I ran r2SCAN+D3(BJ) calculations in the unnamed code for 8 crystals of two elements. The table gives their band gap and maximum zone-centre phonon frequency without LO shift.

\begin{tabular}{lrrr}
\hline
crystal & structure & band gap (eV) & max. phonon at Γ, no LO shift (cm⁻¹) \\
\hline
VS2 & P6\_3/mmc & 0.0 & 445 \\
MgI2 & CdI2 type & 4.1 & 264 \\
Lu2O3 & Ia-3 & 4.1 & 621 \\
HfS2 & R-3m & 1.3 & 336 \\
TaS2 & R3m & 0.0 & 407 \\
TaS2 & P6\_3/mmc & 0.0 & 408 \\
GaSb & wurtzite & 0.5 & 228 \\
AuBr & I4\_1/amd & 2.1 & 240 \\
\hline
\end{tabular}

Knowing the band gap of a crystal here tells you little about its maximum zone-centre phonon frequency without LO shift.